Using VASP with mBJ, the effective hole mass, minimum direct gap and effective electron mass were calculated for 15 crystals that contain lithium. The table below shows what came out. The crystal structures used here were relaxed beforehand with a different method, r2SCAN. We should keep in mind that the mean atomic mass is not a calculated result. It is simply read off from the formula.

| crystal | structure | mean atomic mass (u) | hole mass (mₑ) | minimum direct gap (eV) | electron mass (mₑ) |
|---|---|---|---|---|---|
| Li2BiSbO4 | Pmma | 51.1 | 0.580 | 1.2 | 0.32 |
| LiCdAgSiS4 | I-4 | 47.9 | 1.447 | 3.1 | 0.34 |
| LiAl3As2Se2 | P-4m2 | 49.5 | 0.578 | 2.7 | 0.41 |
| LiTa2AgSe6 | R3 | 95.1 | 0.810 | 1.1 | 0.55 |
| NaLiY2S4 | Cm | 42.0 | 0.775 | 2.7 | 0.61 |
| Li2AlInTe4 | I-4 | 83.3 | 0.583 | 2.5 | 0.62 |
| CsLiZnF4 | P4/mmm | 40.2 | 2.268 | 7.8 | 0.66 |
| LiNbO3 | R-3c | 29.6 | 2.286 | 3.4 | 0.71 |
| Li8GeSnO8 | Amm2 | 20.8 | 1.918 | 5.2 | 0.78 |
| LiTaO3 | R-3c | 47.2 | 2.215 | 4.8 | 0.79 |
| LiAg7O4 | R-3m | 68.8 | 0.734 | 0.9 | 0.83 |
| LiPbBO4 | I-4 | 41.3 | 3.193 | 3.1 | 0.86 |
| LiLaTi2O6 | I-42m | 33.8 | 2.650 | 3.0 | 0.96 |
| Li3Cu5O4 | C2 | 33.5 | 1.438 | 1.6 | 1.78 |
| Li4GeCO6 | C2 | 17.4 | 2.708 | 6.9 | 2.28 |

Of all the crystals in the table, LiPbBO4 has the largest effective hole mass, at 3.193 mₑ, and LiAl3As2Se2 has the smallest effective hole mass, at 0.578 mₑ. In this table, a higher mean atomic mass mostly comes with a smaller effective hole mass. We should read this as a tendency, since not every pair of crystals follows it. LiPbBO4 does not follow this pattern. Its mean atomic mass of 41.3 u is higher than the 20.8 u of Li8GeSnO8, yet its effective hole mass, 3.193 mₑ, is larger than that of Li8GeSnO8 (1.918 mₑ). It helps to compare groups. Among the 9 crystals that contain oxygen, the effective hole mass averages 1.969 mₑ, whereas the remaining crystals average 1.077 mₑ. Looking only at the mean atomic mass, we could hardly tell NaLiY2S4 (42.0 u) from LiPbBO4 (41.3 u). Their effective hole mass, however, is clearly different, with 0.775 mₑ for NaLiY2S4 and 3.193 mₑ for LiPbBO4. It is worth keeping in mind that these calculations do not show whether every crystal here can be made. Some are known only on paper.